Calculated net spin moments per atom of crystals that contain phosphorus

The table that follows gathers 14 crystals that contain phosphorus together with their net spin moments per atom. The values are not measured but calculated, with r2SCAN as implemented in GPAW 26.7.0. I have included the mean atomic mass for reference. It is taken from the formula, not computed. I should add that these calculations say nothing about whether each of these crystals can actually be made. Some are known only from calculations.

```
crystal            net moment per atom (μB)  mean atomic mass (u)
Fe2PO5 (I4_1/amd)                      0.00                    28
CrWPO (P4/nmm)                         0.00                    71
MoPO5 (P4/n)                           0.14                    30
HfCo3P2 (P6/mmm)                       0.26                    70
VPO4 (Cmcm)                            0.33                    24
Cs2TiPCl (P-6m2)                       0.38                    76
CrPO4 (Cmcm)                           0.50                    24
MgCoPI (Pmm2)                          0.61                    60
BaFe2P2O8 (P-1)                        0.62                    34
MnP (Pnma)                             0.82                    43
FePO4 (P6_422)                         0.83                    25
FePO4 (Cmcm)                           0.83                    25
FePO4 (P3_121)                         0.83                    25
Mn3Fe3SbP2 (P-6)                       1.52                    57
```

I have looked for a pattern linking net spin moment per atom and mean atomic mass in these data and found none that is clear. The mean net spin moment per atom is 0.77 μB for the 6 crystals that contain iron and 0.38 μB for all the others. Although the net spin moment per atom of MgCoPI (0.61 μB) is close to that of BaFe2P2O8 (0.62 μB), their mean atomic masses differ markedly, at 60 u and 34 u.